The table below gives the change in volume per atom and distance to the site's neighbours of 9 point defects in crystals that contain tellurium, calculated with PBEsol in VASP 6.6.1.

| crystal | crystal structure | defect | change in volume (%) | mean distance to neighbours (Å) |
|---|---|---|---|---|
| Sc2GeTe2Se2 | Imm2 | In-doped, cell of 35 atoms | 1.110 | 2.9077 |
| MgZnCd3Te5 | R3m | Bi-doped, cell of 30 atoms | 0.404 | 2.8115 |
| CuBiTeO | P4/nmm | Zn-doped, cell of 32 atoms | 1.335 | 2.7876 |
| HfSnTe2S2 | Imma | Bi-doped, cell of 24 atoms | 11.896 | 2.7855 |
| Zn4BeTe4Se | R3m | Ga-doped, cell of 30 atoms | 1.312 | 2.6937 |
| In3Ag3Hg2Te8 | P-4 | Al-doped, cell of 32 atoms | −0.241 | 2.6622 |
| AlAgTe2 | P3m1 | Zn-doped, cell of 36 atoms | −0.195 | 2.6477 |
| Cd2TeSe | R3m | S-doped, cell of 28 atoms | −0.876 | 2.5737 |
| Cd3TeSe2 | P2_1 | S-doped, cell of 24 atoms | −1.050 | 2.5590 |

The largest distance to the site's neighbours in the table belongs to In-doped Sc2GeTe2Se2, at 2.9077 Å, and the smallest to S-doped Cd3TeSe2, at 2.5590 Å. The changes in volume per atom and distances to the site's neighbours broadly rise together: crystals with a larger change in volume per atom mostly show a larger distance to the site's neighbours. The tendency does not hold for Bi-doped HfSnTe2S2 and In-doped Sc2GeTe2Se2. Here the crystal with the larger change in volume per atom, Bi-doped HfSnTe2S2 (11.896 % against 1.110 %), has the smaller distance to the site's neighbours (2.7855 Å against 2.9077 Å). Another exception is found for Ga-doped Zn4BeTe4Se and Bi-doped MgZnCd3Te5. Of the two, Ga-doped Zn4BeTe4Se has the larger change in volume per atom, at 1.312 % against 0.404 %, but its distance to the site's neighbours (2.6937 Å) is smaller than that of Bi-doped MgZnCd3Te5 (2.8115 Å). The 3 crystals that contain cadmium have a mean distance to the site's neighbours of 2.6481 Å, against 2.7474 Å for the rest.